## Density and longitudinal speed of sound in a set of crystals that contain sulfur

Calculations with r2SCAN+D3(BJ)-ATM in the unnamed code provide the density and longitudinal speed of sound of 8 crystals that contain sulfur, which are given in the table below. The mean atomic mass follows from the formula and is therefore not a calculated result.

```
crystal               mean atomic mass (u)  density (g/cm³)  longitudinal speed of sound (km/s)
Mg2SeS (P-4m2)                       39.91            2.747                                5.45
MgZnSeS (P3m1)                       50.18            3.700                                5.06
Mg3Zn2CdSe3S3 (P31m)                 54.10            3.838                                4.84
Mg3ZnCd2Se3S3 (P31m)                 58.02            3.952                                4.62
Zn2SeS (P-4m2)                       60.45            4.811                                4.94
MgCdSeS (P3m1)                       61.94            4.049                                4.41
In2SeS (Pmn2_1)                      85.17            5.543                                3.19
La3Te2S (I4/mmm)                    117.33            6.271                                4.06
```

On the whole, the crystals with the higher mean atomic mass are those with the lower longitudinal speed of sound. Zn2SeS and Mg3Zn2CdSe3S3 form an exception: with mean atomic mass values of 60.45 u and 54.10 u, the longitudinal speed of sound of Zn2SeS (4.94 km/s) is higher than that of Mg3Zn2CdSe3S3 (4.84 km/s). The 5 crystals that contain magnesium have a mean longitudinal speed of sound of 4.88 km/s, while the others have one of 4.06 km/s. The longitudinal speed of sound is highest for Mg2SeS, at 5.45 km/s, and lowest for In2SeS, at 3.19 km/s.